Each row is one of 11 point defects in crystals that contain selenium. The defect formation energy, outward shift of the neighbours and maximum shift of a host atom come from calculations with PBE+D3(BJ). The program was VASP 6.6.1.

\begin{tabular}{lrrrrr}
\hline
crystal & crystal structure & defect & defect formation energy (eV) & mean outward shift of neighbours (Å) & max. shift of a host atom (Å) \\
\hline
TiSnSeS3 & P3m1 & Ti vacancy, cell of 23 atoms & 7.120 & 0.03 & 0.138 \\
TiSn2Se6 & P-3m1 & Ti vacancy, cell of 35 atoms & 4.676 & -0.08 & 0.642 \\
TaMoSe2S2 & P3m1 & S vacancy (next to 3 Ta), cell of 23 atoms & 3.380 & -0.09 & 0.106 \\
Pt5Se6S4 & Cm & Pt vacancy (site 1 of 5), cell of 29 atoms & 3.007 & -0.07 & 0.441 \\
TaSe2 & P6\_3/mmc & Ta vacancy, cell of 23 atoms & 1.657 & 0.03 & 0.095 \\
Sb4Te3Se3 & Pm & Se vacancy (site 5 of 6), cell of 39 atoms & 1.595 & -0.21 & 0.272 \\
Bi4Se3 & R-3m & Bi vacancy (next to 3 Bi and 3 Se), +0.8\% biaxial strain in the (0001) plane, cell of 27 atoms & 1.583 & -0.15 & 0.288 \\
Sn2Te2SeS & P3m1 & Te vacancy (site 2 of 2), cell of 23 atoms & 0.583 & -0.01 & 0.107 \\
TiMoSe2S2 & P3m1 & Se-on-S antisite (next to 3 Ti), cell of 24 atoms & 0.549 & 0.04 & 0.049 \\
Pt3Te2Se3S & P3m1 & Se-on-Te antisite (site 2 of 2), cell of 36 atoms & -0.135 & -0.04 & 0.094 \\
GaIn3Te2Se2 & P3m1 & Se-on-Te antisite (next to 3 In), cell of 32 atoms & -0.525 & -0.06 & 0.062 \\
\hline
\end{tabular}

The Ti vacancy in TiSnSeS3 has the highest defect formation energy in the table, at 7.120 eV. The Se-on-Te antisite in GaIn3Te2Se2 has the lowest defect formation energy, at -0.525 eV. Crystals with a higher defect formation energy tend to have a larger maximum shift of a host atom as well. The rule is not strict. Compare the S vacancy in TaMoSe2S2 and the Bi vacancy in Bi4Se3. The S vacancy in TaMoSe2S2 has the higher defect formation energy, 3.380 eV against 1.583 eV. But its maximum shift of a host atom, 0.106 Å, is smaller than the 0.288 Å of the Bi vacancy in Bi4Se3. The same happens with the Ti vacancy in TiSnSeS3 and the Pt vacancy in Pt5Se6S4. Of the two, the Ti vacancy in TiSnSeS3 has the higher defect formation energy: 7.120 eV as against 3.007 eV. But the maximum shift of a host atom of the Ti vacancy in TiSnSeS3 is smaller than that of the Pt vacancy in Pt5Se6S4, at 0.138 Å as against 0.441 Å. Take the averages. The 4 crystals that contain tellurium come to 0.379 eV in defect formation energy, and the rest to 3.139 eV.

The defect energies are for neutral defects. Atoms added or removed come from, or go to, the pure elements.